# Crystals that contain cadmium: minimum direct gaps

Below you'll find minimum direct gaps for 14 crystals that contain cadmium. These are calculated values. I used FLEUR with revPBE. Before these runs, the structures were relaxed with a different method, PBEsol. The mean atomic mass column comes straight from the formula, not from the calculations.

| crystal | mean atomic mass (u) | minimum direct gap (eV) |
|---|---|---|
| Na6CdCl8 (Fm-3m) | 36 | 4.452 |
| MgZnCd2O4 (P3m1) | 47 | 0.269 |
| GaInCdO4 (R3m) | 52 | 0.861 |
| Na6CdBr8 (Fm-3m) | 59 | 3.610 |
| CdCl2 (Pnnm) | 61 | 3.005 |
| MgCdSeS (R3m) | 62 | 1.856 |
| ZnCdSe2 (R3m) | 84 | 0.863 |
| Cd2SnPb2S5 (R3m) | 92 | 0.698 |
| Cd4Te2SeS (P3m1) | 102 | 0.307 |
| ZnCdTe2 (R3m) | 108 | 0.905 |
| CdTe (wurtzite) | 120 | 0.905 |
| CdTe (P6_3mc) | 120 | 0.919 |
| CdTe (zinc blende) | 120 | 0.865 |
| Cd3HgTe4 (Cm) | 131 | 0.431 |

For minimum direct gap, Na6CdCl8 is at the top with 4.452 eV. MgZnCd2O4 is at the bottom with 0.269 eV. I looked for a relation between minimum direct gap and mean atomic mass. In this table there isn't a clear one. GaInCdO4 and CdTe (zinc blende) have nearly the same minimum direct gap, 0.861 eV and 0.865 eV. Their mean atomic masses differ clearly: 52 u against 120 u.